### Minimum direct gap, electron affinity and ionisation energy of films with (001) faces

For 11 films with (001) faces, the minimum direct gap, electron affinity and ionisation energy were calculated at the HSE06@PBE level using GPAW. The results are collected in the following table. The geometries used here come from an earlier relaxation with PBE.

| crystal | crystal structure | film | minimum direct gap (eV) | electron affinity (eV) | ionisation energy (eV) |
|---|---|---|---|---|---|
| BaO2(001) | I4/mmm | 3.5 Å | 4.62 | 1.1 | 5.539 |
| KNaTe(001) | Pnma | 18.7 Å | 2.51 | 1.6 | 4.079 |
| KI(001) | rock salt | 10.8 Å | 4.81 | 1.6 | 6.388 |
| HfO2(001) | rutile | 6.4 Å | 5.77 | 2.0 | 7.684 |
| CaSe(001) | rock salt | 17.9 Å | 3.30 | 2.1 | 5.392 |
| Ge(001) | P4_32_12 | 3.6 Å, H-capped | 3.54 | 2.7 | 6.212 |
| MgZnO2(001) | I4_1/amd | 6.5 Å | 4.09 | 3.1 | 5.931 |
| KSbS2(001) | C2/c | 14.8 Å | 2.12 | 3.1 | 5.212 |
| MgO(001) | Pm-3n | 9.4 Å | 2.10 | 3.5 | 5.581 |
| PbSe(001) | rock salt | 9.3 Å | 1.23 | 3.6 | 4.821 |
| SnO2(001) | rutile | 4.9 Å | 2.10 | 5.8 | 7.649 |

In general, the larger the electron affinity, the smaller the minimum direct gap, although the trend is not strict. An exception: MgZnO2(001) has a larger electron affinity than KNaTe(001) (3.1 eV and 1.6 eV), but the minimum direct gap of MgZnO2(001), 4.09 eV, is larger than that of KNaTe(001), 2.51 eV. The tendency fails for HfO2(001) and BaO2(001) too. Although the electron affinity of HfO2(001), 2.0 eV, is larger than that of BaO2(001), 1.1 eV, the minimum direct gap of HfO2(001), 5.77 eV, is larger than that of BaO2(001), 4.62 eV. The minimum direct gap ranges from 1.23 eV for PbSe(001) to 5.77 eV for HfO2(001).